Table of elastic constant C12 and mean nearest-neighbour distance for crystals that contain copper

Calculations with r2SCAN+D3(BJ) in the unnamed plane-wave code gave the elastic constant C12 and mean nearest-neighbour distance shown below for 8 crystals that contain copper.

```
crystal           structure  C12 (GPa)  mean nearest-neighbour distance (Å)
LiCuS          half-Heusler      52.59                               2.3729
MgCuBi         half-Heusler      49.17                               2.7321
AlInCu2O4             P-3m1      92.47                               1.8914
LuInCu2O4             P-3m1      76.68                               1.9116
CuI2               P4_2/nmc      15.13                               2.5348
CuH12C4Br2N20          P4nc      22.10                               1.2352
CuH12C4N20F2           P4nc      37.92                               1.2064
CuH12C4N20Cl2          P4nc      23.80                               1.2297
```

The elastic constant C12 is highest for AlInCu2O4, at 92.47 GPa, and lowest for CuI2, at 15.13 GPa. The elastic constant C12 does not follow the mean nearest-neighbour distance in any clear way here. Mean elastic constant C12: 27.94 GPa for the 3 crystals that contain carbon, 57.21 GPa for the rest.